Using UPET and PET-OMat-S, I worked out the density, maximum zone-centre phonon frequency without LO shift and mean nearest-neighbour distance of 12 crystals of space group I-4m2. The results are gathered in the table.

| crystal | density (g/cm³) | max. phonon at Γ, no LO shift (cm⁻¹) | mean nearest-neighbour distance (Å) |
|---|---|---|---|
| Si4GeC5 | 3.8 | 891.1 | 1.9059 |
| Li2FeCuO4 | 4.6 | 540.9 | 1.9925 |
| YSc2GaN4 | 5.2 | 577.0 | 2.2458 |
| InGeSbSe4 | 5.6 | 183.4 | 2.7422 |
| Ga2GeTe2Se2 | 5.7 | 182.8 | 2.6810 |
| PdSiGe | 6.5 | 200.2 | 2.6129 |
| LaGaAs | 6.5 | 218.5 | 2.7625 |
| InGe | 6.6 | 129.4 | 2.8695 |
| GeBi2Te4 | 6.9 | 105.2 | 3.0533 |
| AlCuAg2 | 8.2 | 215.2 | 2.7483 |
| HfCoNiSi2 | 8.7 | 507.9 | 2.3797 |
| NiCu2Ag | 9.4 | 235.3 | 2.6312 |

As a rule of thumb, the mean nearest-neighbour distance and the maximum zone-centre phonon frequency without LO shift pull in opposite directions here: where the mean nearest-neighbour distance is larger, the maximum zone-centre phonon frequency without LO shift tends to be lower. The rule does not hold for LaGaAs compared with Ga2GeTe2Se2. Its mean nearest-neighbour distance is larger (2.7625 Å versus 2.6810 Å), but its maximum zone-centre phonon frequency without LO shift is higher (218.5 cm⁻¹ versus 182.8 cm⁻¹). If I sort the table by mean nearest-neighbour distance, GeBi2Te4 comes out on top at 3.0533 Å and Si4GeC5 at the bottom at 1.9059 Å. A calculation of this kind cannot settle whether every crystal here can be made, and a few of them exist only on paper.